The following 11 films with (111) faces were calculated with PBE in CP2K. The table gives their work function, surface energy and density of states near the Fermi level.

```
crystal     crystal structure    film  work function (eV)  surface energy (J/m²)  DOS within 0.2 eV of the Fermi level (states/eV per atom)
Pt(111)                   fcc   4.6 Å               5.682                   1.59                                                        2.3
Pd(111)                   fcc  20.5 Å               5.256                   1.29                                                        2.3
Zr3Al(111)         Cu3Au type   7.6 Å               4.123                   1.74                                                        1.8
TaCo3(111)         Cu3Au type   6.3 Å               4.889                   2.91                                                        1.8
Rh(111)                   fcc   8.9 Å               4.909                   2.06                                                        1.6
TiH2(111)            fluorite   7.7 Å               4.135                   1.29                                                        0.7
PdSe2(111)               Pa-3   3.7 Å               5.078                   0.45                                                        0.6
LiZn(111)               Fd-3m  10.5 Å               3.974                   1.32                                                        0.5
InAg3(111)         Cu3Au type   9.8 Å               4.325                   0.57                                                        0.4
LiCd(111)               Fd-3m  15.5 Å               3.077                   0.62                                                        0.4
LaPd3(111)         Cu3Au type   4.9 Å               3.323                   1.01                                                        0.4
```

- The work function mostly increases along with the density of states near the Fermi level, with some exceptions.
- Zr3Al(111) is an exception to this: its density of states near the Fermi level is higher than that of PdSe2(111) (1.8 states/eV per atom against 0.6 states/eV per atom), yet its work function is smaller (4.123 eV against 5.078 eV).
- LiZn(111) and InAg3(111) also run against the tendency. The density of states near the Fermi level of LiZn(111) is higher, at 0.5 states/eV per atom compared with 0.4 states/eV per atom, but its work function, 3.974 eV, is smaller than that of InAg3(111) (4.325 eV).